## Debye temperature, shear modulus, Poisson's ratio and bulk modulus of crystals that contain silicon

The table below lists the Debye temperature, shear modulus, Poisson's ratio and bulk modulus of 11 crystals that contain silicon, as calculated with MACE-MPA-0 in MACE 0.3.16.

```
crystal     structure  elastic Debye temperature (K)  shear modulus (GPa)  Poisson's ratio  bulk modulus (GPa)
SiGe2Sn         P-4m2                          249.2                   23            0.320               56.78
Si3Ge3SnC        Amm2                          298.1                   26            0.328               67.75
YInSi2O7           C2                          520.9                   59            0.312              136.15
FeNiSi4          R-3m                          424.6                   42            0.369              147.48
Zr3HfSi4           Pm                          497.7                  103            0.219              149.15
ZrHf3Si2C2         Pm                          370.6                   75            0.294              157.34
Zr3TaSi4           Pm                          500.5                  105            0.231              161.04
NiSi            P2_13                          476.4                   65            0.344              188.40
HfSi4C5           I-4                          595.3                   82            0.310              189.38
CoPtSi             Pm                          322.0                   61            0.362              201.98
NbCr2Si6         C222                          735.3                  143            0.221              208.70
```

NbCr2Si6 stands at the upper end of the range, with a Debye temperature of 735.3 K, and SiGe2Sn at the lower end, with 249.2 K. A higher Debye temperature is, for the most part, accompanied by a higher shear modulus. YInSi2O7 departs from this trend. Its Debye temperature is higher than that of ZrHf3Si2C2 (520.9 K against 370.6 K), yet its shear modulus is lower (59 GPa against 75 GPa).